The table holds 10 crystals that contain fluorine. It lists their band gap, effective electron mass, density and volume per atom. GPAW was used to compute these with r2SCAN.

| crystal | structure | band gap (eV) | electron mass (mₑ) | density (g/cm³) | volume per atom (Å³) |
|---|---|---|---|---|---|
| KZnF3 | cubic perovskite | 4.57 | 0.46 | 4.0 | 13.246 |
| LiAsF6 | R-3 | 6.44 | 1.18 | 3.5 | 11.595 |
| K2SiF6 | Fm-3m | 8.61 | 0.56 | 2.8 | 14.289 |
| LiBiF6 | R-3 | 3.91 | 1.23 | 5.1 | 13.312 |
| Cs2NaYF6 | Fm-3m | 8.10 | 0.46 | 4.4 | 18.369 |
| K2NaRhF6 | Fm-3m | 2.54 | 2.00 | 3.6 | 14.598 |
| CaSiF6 | Fm-3m | 8.31 | 0.63 | 2.5 | 15.353 |
| BaCaF4 | P4/mmm | 6.71 | 0.66 | 4.2 | 16.628 |
| NaMgF3 | cubic perovskite | 7.06 | 0.56 | 2.9 | 11.773 |
| Rb2NaRhF6 | Fm-3m | 2.49 | 2.05 | 4.4 | 15.378 |

The band gap mostly falls as the effective electron mass grows. A few crystals may break this pattern. CaSiF6 and KZnF3 go against this tendency. CaSiF6 has the larger effective electron mass, 0.63 mₑ against 0.46 mₑ. Yet its band gap is larger, 8.31 eV against 4.57 eV. K2SiF6 and Cs2NaYF6 are also an exception. K2SiF6 has the larger effective electron mass, with 0.56 mₑ against 0.46 mₑ. Yet its band gap is larger, with 8.61 eV against 8.10 eV.